For 13 crystals of space group P3m1, the transverse speed of sound, mean nearest-neighbour distance, longitudinal speed of sound and density were calculated with PET-OMAD-S using UPET 0.3.1, and the results are collected in the table.

| crystal | transverse speed of sound (km/s) | mean nearest-neighbour distance (Å) | longitudinal speed of sound (km/s) | density (g/cm³) |
|---|---|---|---|---|
| CuAuSnBi | 1.46 | 2.689 | 3.1 | 11.28 |
| Cd3Te2Se | 1.57 | 2.721 | 3.3 | 5.78 |
| ZnCd2Te3 | 1.70 | 2.722 | 3.4 | 5.80 |
| Cd2Hg2SeS3 | 1.51 | 2.547 | 3.4 | 6.43 |
| Cd6Te2SeS3 | 1.66 | 2.588 | 3.6 | 5.41 |
| MgCd2TeS2 | 1.81 | 2.556 | 3.9 | 4.51 |
| AlIn2Sb2P | 2.20 | 2.613 | 4.1 | 4.98 |
| HfMoSi | 1.99 | 2.517 | 4.5 | 9.64 |
| YInN2 | 2.44 | 2.186 | 5.3 | 5.80 |
| CaGaSiH | 3.32 | 2.069 | 5.5 | 3.51 |
| Si5Ge4Sn3C4 | 3.08 | 2.162 | 5.7 | 4.97 |
| ZrGeC2 | 2.97 | 2.032 | 6.2 | 5.52 |
| GaInB2N4 | 3.68 | 1.699 | 7.4 | 5.76 |

Crystals with a higher longitudinal speed of sound mostly had a higher transverse speed of sound as well. Against this tendency, ZrGeC2 had a higher longitudinal speed of sound than CaGaSiH (6.2 km/s against 5.5 km/s) but a transverse speed of sound that was lower (2.97 km/s against 3.32 km/s). Of the crystals in the table, GaInB2N4 had the highest transverse speed of sound, at 3.68 km/s, and CuAuSnBi the lowest transverse speed of sound, at 1.46 km/s. We compared the 5 crystals that contain cadmium with the rest: their mean transverse speed of sound was 1.65 km/s, compared with 2.64 km/s for the others.